### Calculated band gaps of crystals of space group P2/m that contain oxygen

The following table holds the band gaps of 13 crystals of space group P2/m that contain oxygen. The values come from calculations in FLEUR MaX-R8.1 with PBEsol. The mean atomic mass is taken from the formula, not calculated.

\begin{tabular}{lrr}
\hline
crystal & mean atomic mass (u) & band gap (eV) \\
\hline
SrZrNbPbO6 & 57.5 & 0.00 \\
TiV3O8 & 27.4 & 0.00 \\
CoNi3O4 & 37.4 & 0.00 \\
HfNbW2O8 & 63.9 & 0.00 \\
HfW2MoO8 & 64.2 & 0.00 \\
HfW3O8 & 71.5 & 0.00 \\
AlInCu2O4 & 41.6 & 1.05 \\
SiGeSn2O8 & 38.8 & 1.43 \\
Ti3SiO8 & 25.0 & 1.49 \\
HfTi3O8 & 37.5 & 2.00 \\
SiGe3O8 & 31.2 & 2.21 \\
Si2GeSnO8 & 31.3 & 2.46 \\
Si3GeO8 & 23.7 & 3.84 \\
\hline
\end{tabular}

Across the table, the band gap mostly decreases as the mean atomic mass increases. Compared with TiV3O8, SiGeSn2O8 has a higher mean atomic mass (38.8 u against 27.4 u) but a band gap that is larger (1.43 eV against 0.00 eV). This pair runs against the tendency. A further exception concerns AlInCu2O4 and CoNi3O4: AlInCu2O4 has the higher mean atomic mass (41.6 u against 37.4 u), yet its band gap is larger (1.05 eV against 0.00 eV). CoNi3O4 and HfTi3O8 have nearly the same mean atomic mass (37.4 u and 37.5 u) but clearly different band gaps (0.00 eV and 2.00 eV).

Band gaps calculated with PBEsol are usually smaller than measured ones. Whether each of these crystals can be made is not settled by such calculations, and some of them exist only on paper.